## Crystals of space group Cm: mean nearest-neighbour distance and band gap

Table 1 lists the mean nearest-neighbour distance and band gap of 17 crystals of space group Cm, calculated at the PBE level with VASP 6.6.1.

```
crystal       mean nearest-neighbour distance (Å)  band gap (eV)
Cs4P3Br3                                   3.0415            2.1
AlIn6Sb7                                   2.8215            0.0
AlIn2Sb2As                                 2.6653            0.0
Ga4Sb3As                                   2.5978            0.0
Ag2Sb2Te3S3                                2.5929            0.0
Cu4AgRh                                    2.5816            0.0
ScAlGaInSe6                                2.5465            0.6
Mg2Zn2TeSe3                                2.5395            1.4
Al2In3As4P                                 2.5019            0.4
Ga4SbAs4P                                  2.4900            0.3
Ti7NiSi8                                   2.4650            0.0
MgZnS2                                     2.3857            2.7
Al2Ga3InAs5N                               2.3312            0.0
MnCdO2                                     2.0815            0.0
Zn3CuO4                                    1.9858            0.0
ScAl4GaN6                                  1.9187            3.4
Ga2B3As2N3                                 1.7488            0.5
```

Cs4P3Br3 shows the largest mean nearest-neighbour distance in the set, 3.0415 Å, and Ga2B3As2N3 the smallest, 1.7488 Å. In the present data, band gap and mean nearest-neighbour distance vary largely independently of each other.